**Formation energy, elastic constant C13 and elastic constant C12 of crystals of space group P-3m1**

For 9 crystals of space group P-3m1, formation energy, elastic constant C13 and elastic constant C12 were calculated with MACE-MPA-0 using MACE 0.3.16. The results are tabulated below.

| crystal | formation energy (eV/atom) | C13 (GPa) | C12 (GPa) |
|---|---|---|---|
| BaSr2Sn3O9 | -2.3351 | 83.14 | 85 |
| CdPb2Te3 | -0.3906 | 30.61 | 33 |
| MgHfCu2O4 | -1.9379 | 106.18 | 85 |
| Mg2CuO3 | -2.0101 | 93.37 | 517 |
| Ba2SrTi3O9 | -3.2410 | 94.60 | 104 |
| Zr3C2N | -1.2113 | 145.85 | 145 |
| Co5Cu | 0.0415 | 98.46 | 132 |
| LiInTl2Cl6 | -1.3418 | 1.06 | 10 |
| Rb4AuIrC4 | 0.0282 | 5.99 | 19 |

The highest elastic constant C13 is found for Zr3C2N and the lowest elastic constant C13 for LiInTl2Cl6, at 145.85 GPa and 1.06 GPa. A higher elastic constant C12 generally goes with a higher elastic constant C13 in this set. Against this tendency, Mg2CuO3 has a higher elastic constant C12 than MgHfCu2O4 (517 GPa against 85 GPa) and still a lower elastic constant C13 (93.37 GPa against 106.18 GPa).